Collected here are 14 crystals of space group Cmmm together with their minimum direct gaps, as calculated in VASP with G0W0@PBEsol. All structures had been relaxed with PBE before the properties were calculated with a different method. Unlike the other columns, the mean atomic mass is not calculated but taken from the chemical formula.

```
crystal,mean atomic mass (u),minimum direct gap (eV)
MgZnO2,30,3.7
ZrGeO4,38,2.9
TiGeO4,31,2.8
HfSnO4,60,3.7
GeSnO4,43,2.1
Si3GeO8,24,6.2
TaAlO4,45,3.6
ZrSiO4,31,3.2
Si3CO8,19,4.0
NbAlO4,31,3.0
HfSiO4,45,3.7
Mg3HgO4,42,2.2
ScTaO4,48,4.1
HfGeO4,53,3.2
```

In this table, the minimum direct gap and the mean atomic mass show no clear relation to each other.